## Defect formation energy and maximum shift of a host atom of point defects in crystals that contain gallium

Here are the defect formation energy and maximum shift of a host atom for 14 point defects in crystals that contain gallium. All values were calculated with PET-OMAD-S, using UPET.

```
crystal     crystal structure                                             defect  defect formation energy (eV)  max. shift of a host atom (Å)
AlGa3Sb4                P-43m                  Li interstitial, cell of 33 atoms                        -0.682                          0.091
GaAlAs2                    Cm  Al-on-Ga antisite (site 1 of 2), cell of 32 atoms                        -0.247                          0.005
AlGaIn2O6               P-6m2                  Li interstitial, cell of 31 atoms                        -0.092                          0.136
Ga2InAu2             P6_3/mmc                Ga-on-In antisite, cell of 30 atoms                         0.093                          0.102
GaIn3Sb3P                Amm2                In-on-Ga antisite, cell of 32 atoms                         0.212                          0.147
Al5GaAs6                 Pmm2  Ga-on-Al antisite (site 3 of 3), cell of 24 atoms                         0.247                          0.005
Ga2AsN                    R3m                        N vacancy, cell of 27 atoms                         0.521                          1.734
GaInTe2                P4/mmm                       In vacancy, cell of 31 atoms                         0.606                          0.030
Ga2GeTe4                    –  Ga vacancy (site 1 of 2), sheet, cell of 27 atoms                         1.263                          0.488
AlGa2Sb2As               Imm2        Ga vacancy (next to 4 Sb), cell of 29 atoms                         1.948                          0.449
AlGaInSb2P             C222_1                       Ga vacancy, cell of 23 atoms                         2.079                          0.418
Ga4B2SbP5                P3m1         Ga vacancy (site 1 of 4), cell of 35 atoms                         2.313                          0.372
Li2GaRh                 F-43m                       Ga vacancy, cell of 31 atoms                         2.747                          0.518
AlGaIn4As6                 Cm         In vacancy (site 3 of 4), cell of 23 atoms                         3.124                          0.603
```

The defect formation energy ranges from -0.682 eV for the Li interstitial in AlGa3Sb4 to 3.124 eV for the In vacancy in AlGaIn4As6. On the whole, the defect formation energy tends to be higher where the maximum shift of a host atom is larger. The N vacancy in Ga2AsN and the Ga vacancy in Ga4B2SbP5 go against this. The maximum shift of a host atom of the N vacancy in Ga2AsN is larger (1.734 Å against 0.372 Å), but its defect formation energy is lower than that of the Ga vacancy in Ga4B2SbP5 (0.521 eV against 2.313 eV). Of the Li interstitial in AlGaIn2O6 and the Ga-on-Al antisite in Al5GaAs6, the Li interstitial in AlGaIn2O6 has the larger maximum shift of a host atom, 0.136 Å to 0.005 Å, and still its defect formation energy (-0.092 eV) is lower than that of the Ga-on-Al antisite in Al5GaAs6 (0.247 eV). So this pair breaks the tendency too.